Calculated substitution energy and gap between filled and empty levels of point defects in crystals that contain barium

In this section I turn to 10 point defects in crystals that contain barium. Their substitution energy and gap between filled and empty levels, as listed below, come from calculations with PBEsol that I carried out in VASP.

| crystal | crystal structure | defect | substitution energy (eV) | gap between filled and empty levels (eV) |
|---|---|---|---|---|
| Ba2CaWO6 | I4/m | La-doped, cell of 30 atoms | 0.0 | 0.00 |
| Ba3ZrTi2O9 | Cmm2 | F-doped, cell of 30 atoms | -0.2 | 0.00 |
| Ba4Nb2O9 | P6_3/m | Pb-doped, cell of 30 atoms | 3.8 | 3.01 |
| BaSrBrN | R3m | C-doped, cell of 28 atoms | 3.8 | 0.18 |
| Ba2HfTiO6 | Amm2 | Ni-doped, cell of 40 atoms | 8.6 | 0.70 |
| Ba2ZnTeO6 | Fm-3m | Rb-doped, cell of 30 atoms | 4.7 | 0.00 |
| BaSrTi2O6 | Cm | Fe-doped, cell of 30 atoms | 6.4 | 0.00 |
| BaSnO3 | cubic perovskite | Nb-doped, cell of 35 atoms | -3.7 | 0.00 |
| BaTiS4 | C2/c | Zr-doped, cell of 48 atoms | -0.5 | 1.30 |
| Ba2LaNbO6 | C2/m | S-doped, cell of 40 atoms | 3.1 | 2.84 |

For these crystals, substitution energy and gap between filled and empty levels seem to vary independently of one another. The defect energies here assume that any atom added or removed is exchanged with its pure element. The defects themselves are neutral.